A table of mean nearest-neighbour distance and surface energy for films with (001) faces that contain oxygen

Using SevenNet with SevenNet-0, we obtained the mean nearest-neighbour distance and surface energy of 16 films with (001) faces that contain oxygen, listed below.

| crystal | crystal structure | film | mean nearest-neighbour distance (Å) | surface energy (J/m²) |
|---|---|---|---|---|
| HfO2(001) | rutile | 8.1 Å | 2.0018 | 1.935 |
| ZrO2(001) | P4_2/mnm | 8.1 Å | 2.0306 | 1.689 |
| GeSnO4(001) | P2_1/c | 7.6 Å | 1.8744 | 1.226 |
| GeO2(001) | Pbcn | 7.2 Å | 1.7966 | 1.082 |
| MgTi2O5(001) | Cmcm | 15.0 Å | 1.8689 | 1.027 |
| Ga2O3(001) | C2/m | 11.3 Å | 1.8702 | 0.971 |
| TiGeO4(001) | P2_1/c | 9.8 Å | 1.8547 | 0.931 |
| HfGeO4(001) | I4_1/a | 7.8 Å | 1.8494 | 0.912 |
| NaLuO2(001) | I4_1/amd | 5.0 Å | 2.1869 | 0.863 |
| In2O3(001) | C2/m | 6.6 Å | 2.1773 | 0.657 |
| ZnO(001) | rock salt | 8.5 Å | 2.1443 | 0.564 |
| ZnSnO3(001) | C2/m | 17.6 Å | 1.9795 | 0.555 |
| CdO(001) | rock salt | 11.8 Å | 2.3811 | 0.516 |
| TiO2(001) | C2/m | 6.3 Å | 1.8689 | 0.341 |
| RbBiO2(001) | C2/c | 7.6 Å | 2.2969 | 0.286 |
| CsClO4(001) | F-43m | 12.1 Å | 1.7782 | 0.053 |

In this table, the surface energy and the mean nearest-neighbour distance show no clear relation. In this set, the mean nearest-neighbour distance spans 1.7782 Å (CsClO4(001)) to 2.3811 Å (CdO(001)).